15 crystals of space group P-4m2. Columns: mean nearest-neighbour distance, formation energy and density of states near the Fermi level. Values calculated with PBEsol, run in VASP 6.6.1. The mean atomic mass needs no calculation and is given from the formula.

```
crystal,mean nearest-neighbour distance (Å),mean atomic mass (u),formation energy (eV/atom),DOS within 0.2 eV of the Fermi level (states/eV per atom)
La2CuPdSb4,2.93,116.9,-0.838,0.438
La2CuRhSb4,2.92,116.4,-0.782,0.597
TiCo3Rh3Mo,2.58,78.7,-0.288,0.794
MnCoNi3Pt3,2.55,109.4,-0.141,1.084
Ca3Hf3Cd2C2,2.49,90.5,-0.077,0.864
HfNbS4,2.49,66.6,-1.005,0.747
Sn3C,2.44,92.0,0.601,0.358
NiPd2RuGe2,2.43,86.3,-0.331,0.759
Al2Ni2CuIr,2.43,71.2,-0.099,0.721
Al2Ni2CuRu,2.39,56.0,0.022,0.841
BeSnS2,2.28,48.0,-0.448,0.260
Mg2Co3Pd3C2,2.10,56.9,-0.076,0.567
TlCuO2,2.06,75.0,-0.513,0.646
Ni2NCl,1.96,41.7,0.036,0.546
TiVC2,1.96,30.7,-0.018,0.488
```

Where the mean atomic mass is higher, the mean nearest-neighbour distance is mostly larger too. Sn3C and TiCo3Rh3Mo go against the trend. Mean atomic mass: 92.0 u and 78.7 u. Mean nearest-neighbour distance: 2.44 Å and 2.58 Å, so the mean nearest-neighbour distance of Sn3C is smaller. NiPd2RuGe2 against HfNbS4 is a further case. The mean atomic mass of NiPd2RuGe2 is higher (86.3 u against 66.6 u), while its mean nearest-neighbour distance, at 2.43 Å, is smaller than the 2.49 Å found for HfNbS4.